# Density of states near the Fermi level and distance to the site's neighbours of point defects in crystals that contain copper

Here are the calculated density of states near the Fermi level and distance to the site's neighbours of 18 point defects in crystals that contain copper. Method: PBE, run in Quantum ESPRESSO 7.5.

```
crystal,crystal structure,defect,DOS within 0.4 eV of the Fermi level (states/eV per atom),mean distance to neighbours (Å)
Hf2CuSb3,P-4m2,"Mg-doped, cell of 24 atoms",0.52,2.972
CoCu2AuSn4,P3m1,25% In,0.56,2.706
Cu3Sn2Bi,P-3m1,25% As,0.40,2.715
TlCu2Te2,I4/mmm,"Ni-doped, cell of 25 atoms",0.42,2.697
Cu3SbSe4,I-42m,"Ge-doped, cell of 32 atoms",0.42,2.471
CuSe2,Pa-3,12.5% S,0.58,2.434
Ti2CuAu,P4mm,25% Zr,0.62,2.994
ZnCu,CsCl type,"In-doped, cell of 32 atoms",0.26,2.662
Al3CuPt,P-3m1,"Co-doped, cell of 30 atoms",0.29,2.732
Ni4CuAgSn2,R-3m,"25% Co, +1.6% biaxial strain in the (0001) plane",0.74,2.812
CuO,P4_2/mmc,12.5% N,0.52,1.923
Cu2NF,P-4m2,25% C,0.33,1.889
InCuAgPt,Pmmm,25% Au,0.36,2.896
AlCu3,Pmmn,25% Zn,0.32,2.607
Al4NiCu2Ru,Cmmm,12.5% Pd,0.38,2.757
MgCu2Sn,P6_3/mmc,"Bi-doped, cell of 24 atoms",0.30,3.078
TiGaCu6,P4/mmm,"Li-doped, cell of 32 atoms",0.67,2.605
CaCuO2,P4/mmm,25% Ag,0.18,2.094
```

In distance to the site's neighbours, Cu2NF with 25% C sits at the bottom with 1.889 Å. Bi-doped MgCu2Sn sits at the top with 3.078 Å. We see no clear link between the density of states near the Fermi level and the distance to the site's neighbours here.